Band gap, density, formation energy and mean nearest-neighbour distance across crystals that contain cerium

Tabulated are calculated band gap, density, formation energy and mean nearest-neighbour distance (r2SCAN, the unnamed code) for 17 crystals that contain cerium.

| crystal | structure | band gap (eV) | density (g/cm³) | formation energy (eV/atom) | mean nearest-neighbour distance (Å) |
|---|---|---|---|---|---|
| CeCo2Si2 | I4/mmm | 0.000 | 7.0 | -0.6865 | 2.426 |
| CeAl3 | Cu3Au type | 0.000 | 4.6 | -0.3495 | 3.055 |
| Ce2AsN | R-3m | 0.000 | 7.5 | -1.5016 | 2.665 |
| CeIr5 | P6/mmm | 0.000 | 17.6 | -0.3761 | 2.704 |
| CeYCo6B4 | P6/mmm | 0.000 | 8.1 | -0.3982 | 2.209 |
| CeTl3F6 | Fm-3m | 0.000 | 6.3 | -2.7250 | 2.529 |
| CePdSn | half-Heusler | 0.236 | 8.1 | -0.8410 | 2.897 |
| Rb3CeF6 | Fm-3m | 0.697 | 3.6 | -3.4218 | 2.552 |
| BaCe2SnO6 | R3 | 1.559 | 6.1 | -2.9735 | 2.250 |
| Ce3SnO8 | C2/m | 2.001 | 7.2 | -3.1225 | 2.259 |
| Ce3HfO8 | P4/mmm | 2.151 | 7.9 | -3.6754 | 2.299 |
| Th2CeO6 | Immm | 2.164 | 9.1 | -4.0321 | 2.385 |
| Ce3ZrO8 | Pm-3m | 2.171 | 6.9 | -3.6763 | 2.275 |
| Ce3HfO8 | C2/m | 2.177 | 7.9 | -3.6825 | 2.256 |
| Ce3ZrO8 | P4/mmm | 2.179 | 6.9 | -3.6763 | 2.304 |
| Ce3ZrO8 | C2/m | 2.212 | 6.9 | -3.6817 | 2.265 |
| CeZr3O8 | Pm-3m | 2.415 | 6.5 | -3.6610 | 2.229 |

A larger band gap tends to go with a lower formation energy. CeZr3O8 and Th2CeO6 run against this trend. The band gap of CeZr3O8 is larger (2.415 eV against 2.164 eV), but its formation energy is higher (-3.6610 eV/atom against -4.0321 eV/atom). The 9 crystals that contain oxygen have a mean band gap of 2.114 eV, against 0.117 eV for the rest.